VASP calculations at the r2SCAN level gave the change in volume per atom and distance to the site's neighbours of the 10 point defects in crystals that contain platinum listed here.

| crystal | crystal structure | defect | change in volume (%) | mean distance to neighbours (Å) |
|---|---|---|---|---|
| CoPtO2 | R-3m | 14.3% Ag | 0.9 | 2.098 |
| PtSi | Pnma | 6.25% Zr | 1.4 | 2.767 |
| PtTe2 | CdI2 type | S-doped, cell of 27 atoms | -0.9 | 2.497 |
| Al3NiPtRh | P4mm | Cd-doped, cell of 24 atoms | 2.1 | 2.864 |
| BaPt5 | P6/mmm | 10% Ag | 1.0 | 2.743 |
| PtS | P4_2/mmc | Pd-doped, cell of 32 atoms | 0.1 | 2.332 |
| LiPt2 | cubic Laves | 12.5% Bi | 2.1 | 3.173 |
| V3Pt | Pm-3n | 16.7% Hf | 6.9 | 2.857 |
| Pt2Si | I4/mmm | Co-doped, cell of 24 atoms | -1.7 | 2.637 |
| PtBiTe | P2_13 | 12.5% W | -0.8 | 2.537 |

Change in volume per atom and distance to the site's neighbours mostly rise together here. CoPtO2 with 14.3% Ag runs against this: its change in volume per atom is larger than that of Co-doped Pt2Si (0.9 % against -1.7 %), but its distance to the site's neighbours is smaller (2.098 Å against 2.637 Å). The distance to the site's neighbours ranges from 2.098 Å for CoPtO2 with 14.3% Ag to 3.173 Å for LiPt2 with 12.5% Bi.